Computed lattice parameter a and maximum zone-centre phonon frequency without LO shift for crystals with the Heusler structure

The values in the table below are the lattice parameter a and maximum zone-centre phonon frequency without LO shift of 6 crystals with the Heusler structure, calculated with PBEsol using VASP 6.6.1.

\begin{tabular}{lrr}
\hline
crystal & a (Å) & max. phonon at Γ, no LO shift (cm⁻¹) \\
\hline
CdAg2Pb & 6.925 & 98.76 \\
CsNa2Bi & 8.124 & 117.48 \\
HfInPd2 & 6.498 & 157.13 \\
ScGaPt2 & 6.329 & 247.16 \\
NbGaFe2 & 5.842 & 279.80 \\
NbAlRu2 & 6.123 & 308.36 \\
\hline
\end{tabular}

The lattice parameter a and the maximum zone-centre phonon frequency without LO shift broadly run against each other here, so that a larger lattice parameter a usually comes with a lower maximum zone-centre phonon frequency without LO shift. An example that does not follow the pattern is CsNa2Bi, whose lattice parameter a of 8.124 Å exceeds the 6.925 Å of CdAg2Pb, while the maximum zone-centre phonon frequency without LO shift of CsNa2Bi (117.48 cm⁻¹) is higher than that of CdAg2Pb (98.76 cm⁻¹). The highest maximum zone-centre phonon frequency without LO shift belongs to NbAlRu2 and the lowest maximum zone-centre phonon frequency without LO shift belongs to CdAg2Pb, with values of 308.36 cm⁻¹ and 98.76 cm⁻¹.